# Calculated density of states near the Fermi level and maximum atomic spin moment of crystals of three elements

Given below are density of states near the Fermi level and maximum atomic spin moment of 15 crystals of three elements, as calculated with PBEsol using PySCF. Prior to these calculations, all structures had been relaxed with PBE. The mean atomic mass column is fixed by composition and is not a result of the calculations.

| crystal | structure | DOS within 0.2 eV of the Fermi level (states/eV per atom) | mean atomic mass (u) | max. spin moment of an atom (μB) |
|---|---|---|---|---|
| YTiSi | P4/nmm | 1.07 | 54.95 | 0.000 |
| Al2CoNi | Heusler | 0.56 | 42.90 | 0.632 |
| Al2CoPt | Heusler | 0.28 | 76.99 | 1.041 |
| FeCoB2 | Amm2 | 0.63 | 34.10 | 1.113 |
| Mn3GaN | Pm-3m | 0.75 | 49.71 | 1.157 |
| PrSbTe | P4/nmm | 3.71 | 130.09 | 2.386 |
| NbCrO4 | Cmmm | 0.17 | 34.82 | 2.914 |
| Li2VTe2 | P-4m2 | 0.50 | 64.00 | 3.279 |
| NdFeO3 | cubic perovskite | 3.28 | 49.62 | 3.442 |
| Li2FeTe2 | P-4m2 | 0.78 | 64.98 | 3.543 |
| Mn3GaP | Pm-3m | 0.69 | 53.10 | 3.675 |
| NdGaGe | P-6m2 | 5.41 | 95.53 | 3.757 |
| Li2CrTe2 | P-4m2 | 0.39 | 64.22 | 4.214 |
| SmSbTe | P4/nmm | 1.49 | 133.24 | 5.720 |
| SmB5P | P4mm | 0.75 | 33.63 | 5.968 |

At 5.968 μB, the maximum atomic spin moment of SmB5P is the largest in the table. The smallest is that of YTiSi, at 0.000 μB. No clear relation between the maximum atomic spin moment and the density of states near the Fermi level is seen in this table.